Computed lattice parameter b, volume per atom and lattice parameter c across crystals of space group Fmm2 that contain arsenic

The table covers 9 crystals of space group Fmm2 that contain arsenic. Each row gives lattice parameter b, volume per atom and lattice parameter c as calculated with SevenNet-0, using SevenNet.

| crystal | b (Å) | volume per atom (Å³) | c (Å) |
|---|---|---|---|
| Ga2In2AsN3 | 7.29 | 16.744 | 10.251 |
| AlGa3As2N2 | 7.49 | 16.917 | 10.346 |
| Be6BiAsP2 | 7.54 | 15.048 | 11.119 |
| Al2Ga2AsP3 | 7.85 | 21.496 | 11.131 |
| Al2Ga2As3P | 8.03 | 22.880 | 11.348 |
| Ga3InAs2P2 | 8.12 | 23.392 | 11.445 |
| GaIn3As2P2 | 8.43 | 26.267 | 11.859 |
| Mg6BiSbAs2 | 9.50 | 27.208 | 13.237 |
| Ca2Cd2SbAsI2 | 9.89 | 41.239 | 13.760 |

Here the lattice parameter b follows the lattice parameter c without exception: both put the crystals in the same order. The lattice parameter b is largest for Ca2Cd2SbAsI2, at 9.89 Å, and smallest for Ga2In2AsN3, at 7.29 Å.